The table lists density of states near the Fermi level and work function for 6 single layers that contain sulfur, all calculated with PBE in VASP.

| crystal | DOS within 0.2 eV of the Fermi level (states/eV per atom) | work function (eV) |
|---|---|---|
| Zr2TeSeS2 | 0.09 | 4.97 |
| Ga2Te2S | 0.38 | 5.03 |
| Ta2V2Te4Se3S | 0.43 | 5.04 |
| Ta2CS2 | 0.27 | 5.34 |
| TiNbWS6 | 0.48 | 5.95 |
| HfMoS4 | 0.52 | 6.15 |

The largest work function was found for HfMoS4, at 6.15 eV. The smallest work function was that of Zr2TeSeS2, at 4.97 eV. A tendency showed between work function and density of states near the Fermi level: the two mostly rose together. Against this tendency, Ta2CS2 had a larger work function than Ga2Te2S (5.34 eV and 5.03 eV) but a lower density of states near the Fermi level (0.27 states/eV per atom and 0.38 states/eV per atom). A mean work function of 5.01 eV was found for the 3 crystals that contain tellurium, and of 5.81 eV for the others.